# Computed formation energy, band gap and mean nearest-neighbour distance across a set of crystals of space group C2

This table reports the formation energy, band gap and mean nearest-neighbour distance of 10 crystals of space group C2, calculated with r2SCAN using VASP.

| crystal | formation energy (eV/atom) | band gap (eV) | mean nearest-neighbour distance (Å) |
|---|---|---|---|
| Sc2In2N3F3 | -1.997 | 2.14 | 2.090 |
| Ta2AsPO10 | -2.532 | 4.16 | 1.697 |
| MgCu2GeSe2S2 | -0.659 | 0.80 | 2.322 |
| Ga3InCd2S8 | -0.796 | 1.53 | 2.316 |
| HfTaN2 | -1.516 | 0.00 | 2.181 |
| Si2GePbO8 | -2.103 | 2.47 | 1.672 |
| Zn2Cu2SiSn3P8 | -0.163 | 0.00 | 2.325 |
| Lu3Y3Ta2O14 | -3.733 | 3.91 | 2.085 |
| TiSeS | -1.147 | 1.40 | 2.321 |
| ZnCu2GeSe2S2 | -0.500 | 0.44 | 2.309 |

Moving to entries with a larger mean nearest-neighbour distance, one usually finds that the formation energy is higher as well. Compared with Si2GePbO8, Lu3Y3Ta2O14 has a larger mean nearest-neighbour distance (2.085 Å vs. 1.672 Å) and still a lower formation energy (-3.733 eV/atom vs. -2.103 eV/atom), contrary to the trend. Across the table, the mean nearest-neighbour distance ranges from 1.672 Å for Si2GePbO8 to 2.325 Å for Zn2Cu2SiSn3P8. A similar mean nearest-neighbour distance does not guarantee a similar formation energy: Sc2In2N3F3 and Lu3Y3Ta2O14 have 2.090 Å and 2.085 Å, respectively, but -1.997 eV/atom and -3.733 eV/atom.